CP2K 2026.2 was used to calculate band gaps at the PBE level for 11 crystals of space group I-42m that contain oxygen, and the table reports the values obtained. The geometries are those obtained from an earlier relaxation with PBEsol. The mean atomic mass follows from the chemical formula and is therefore not an output of the calculations.

```json
[
  {"crystal": "ZrHf2SiO8", "mean atomic mass (u)": 50, "band gap (eV)": 4.3},
  {"crystal": "CaTi2PbO6", "mean atomic mass (u)": 44, "band gap (eV)": 1.8},
  {"crystal": "BaCaSn2O6", "mean atomic mass (u)": 51, "band gap (eV)": 1.6},
  {"crystal": "LaSc2FeO6", "mean atomic mass (u)": 38, "band gap (eV)": 0.6},
  {"crystal": "HfTiSn2O8", "mean atomic mass (u)": 49, "band gap (eV)": 2.3},
  {"crystal": "HfTiGe2O8", "mean atomic mass (u)": 42, "band gap (eV)": 1.6},
  {"crystal": "ZrPbBi2O6", "mean atomic mass (u)": 81, "band gap (eV)": 0.1},
  {"crystal": "Sc2ZrPbO6", "mean atomic mass (u)": 48, "band gap (eV)": 2.7},
  {"crystal": "Ba6SiGeO10", "mean atomic mass (u)": 60, "band gap (eV)": 3.2},
  {"crystal": "La2ZrPbO6", "mean atomic mass (u)": 67, "band gap (eV)": 1.2},
  {"crystal": "CaMgTi2O6", "mean atomic mass (u)": 26, "band gap (eV)": 2.4}
]
```

In this set of crystals, mean atomic mass shows no clear dependence on band gap. Calculations of this kind do not show whether all of these crystals can be made. Some of them exist only on paper.